### Comparison of crystals of two elements by density, bulk modulus, volume per atom and transverse speed of sound

For 15 crystals of two elements, the table gives the density, bulk modulus, volume per atom and transverse speed of sound. These are calculated values, obtained with SevenNet-l3i5 in SevenNet.

| crystal | structure | density (g/cm³) | bulk modulus (GPa) | volume per atom (Å³) | transverse speed of sound (km/s) |
|---|---|---|---|---|---|
| CoCu7 | P-6m2 | 8.9 | 185 | 11.76 | 2.42 |
| CoF2 | P4_2/mnm | 4.4 | 94 | 12.15 | 2.41 |
| Cr2Ga | I4/mmm | 7.6 | 163 | 12.61 | 2.26 |
| InNi3 | I4/mmm | 9.3 | 152 | 13.00 | 2.28 |
| FeIr3 | Cu3Au type | 19.0 | 286 | 13.81 | 2.71 |
| VZn3 | Cu3Au type | 7.3 | 131 | 14.07 | 2.46 |
| TiZn3 | Cu3Au type | 6.7 | 101 | 15.12 | 2.33 |
| Pt3Pb | Cu3Au type | 18.6 | 170 | 17.67 | 1.44 |
| TaNb | Cmmm | 12.4 | 185 | 18.30 | 1.06 |
| CaAl2 | cubic Laves | 2.4 | 58 | 21.50 | 3.19 |
| SiGe | Pmm2 | 3.8 | 79 | 21.91 | 3.20 |
| ZrHf | WC type | 9.7 | 98 | 23.02 | 1.55 |
| Ge9Pb | Imm2 | 5.6 | 54 | 25.45 | 1.94 |
| ZnTe | P6_422 | 6.0 | 49 | 26.65 | 1.81 |
| CuI | wurtzite | 5.7 | 41 | 27.87 | 1.55 |

The bulk modulus spans a range from 41 GPa for CuI up to 286 GPa for FeIr3, which mark the lowest and highest values in the set. Looking down the table, you will see that a higher density mostly comes with a higher bulk modulus, although not in every case. CoF2 runs against this trend. Its bulk modulus is higher than that of ZnTe (94 GPa against 49 GPa), yet its density is lower (4.4 g/cm³ against 6.0 g/cm³).